Data on crystals of space group P6_3/mmc that contain oxygen: density, mean nearest-neighbour distance and band gap

All density, mean nearest-neighbour distance and band gap values for the 8 crystals of space group P6_3/mmc that contain oxygen below were calculated in VASP at the PBEsol level.

<table>
<tr><th>crystal</th><th>density (g/cm³)</th><th>mean nearest-neighbour distance (Å)</th><th>band gap (eV)</th></tr>
<tr><td>BaCoO3</td><td>6.3</td><td>2.06</td><td>0.000</td></tr>
<tr><td>ScZn2InO5</td><td>5.5</td><td>2.00</td><td>1.594</td></tr>
<tr><td>Zn2GaInO5</td><td>6.2</td><td>1.98</td><td>1.212</td></tr>
<tr><td>ScZn4AlO7</td><td>5.0</td><td>1.95</td><td>1.811</td></tr>
<tr><td>BaCuO3</td><td>6.2</td><td>2.11</td><td>0.000</td></tr>
<tr><td>CuO</td><td>5.3</td><td>1.83</td><td>0.000</td></tr>
<tr><td>Mg4ScAlO7</td><td>3.2</td><td>1.95</td><td>3.402</td></tr>
<tr><td>Ba3SrTa2O9</td><td>6.8</td><td>2.15</td><td>3.913</td></tr>
</table>

In general, a larger mean nearest-neighbour distance goes along with a higher density in this set. The tendency does not hold for every pair. Mg4ScAlO7 has the larger mean nearest-neighbour distance (1.95 Å against 1.83 Å for CuO), yet its density of 3.2 g/cm³ is lower than that of CuO, at 5.3 g/cm³. Among the entries, Ba3SrTa2O9 has the largest mean nearest-neighbour distance at 2.15 Å, while CuO has the smallest, at 1.83 Å. The band gaps obtained with PBEsol are, as a rule, smaller than those found by measurement.